**Crystals that contain tin compared by effective electron mass and effective hole mass**

Below are effective electron mass and effective hole mass of 8 crystals that contain tin. None of the values is measured. They were computed in SIESTA 5.4.2 with RPBE. The structures were relaxed beforehand with PBE. Mean atomic mass comes from the chemical formula, not from the calculations.

| crystal | structure | electron mass (mₑ) | mean atomic mass (u) | hole mass (mₑ) |
|---|---|---|---|---|
| SrSn2PbO6 | I-42m | 0.5 | 63 | 1.56 |
| Sr3Hf2SnO9 | P4/mmm | 0.4 | 59 | 1.39 |
| Ba2TiSnO6 | P4/mmm | 0.4 | 54 | 1.15 |
| HfSnPb2O6 | P4mm | 0.4 | 81 | 0.75 |
| Zr2HfSnPb4O12 | I4mm | 0.3 | 75 | 0.83 |
| Mg2GeSnO6 | R3 | 0.3 | 34 | 1.97 |
| Cs2Sn2IBrCl4 | P4/mmm | 0.1 | 85 | 0.09 |
| CsSnICl2 | P4/mmm | 0.1 | 90 | 0.08 |

At the top of the effective hole mass range is Mg2GeSnO6, with 1.97 mₑ. At the bottom is CsSnICl2, with 0.08 mₑ. Sorting by effective hole mass roughly reverses the order by mean atomic mass. The crystals with a larger effective hole mass mostly show a lower mean atomic mass. The trend fails for SrSn2PbO6 and Ba2TiSnO6. By effective hole mass, SrSn2PbO6 is ahead: 1.56 mₑ against 1.15 mₑ. By mean atomic mass, the result is higher for SrSn2PbO6: 63 u against 54 u.

These calculations do not show whether all of these crystals can be made. Some exist only on paper.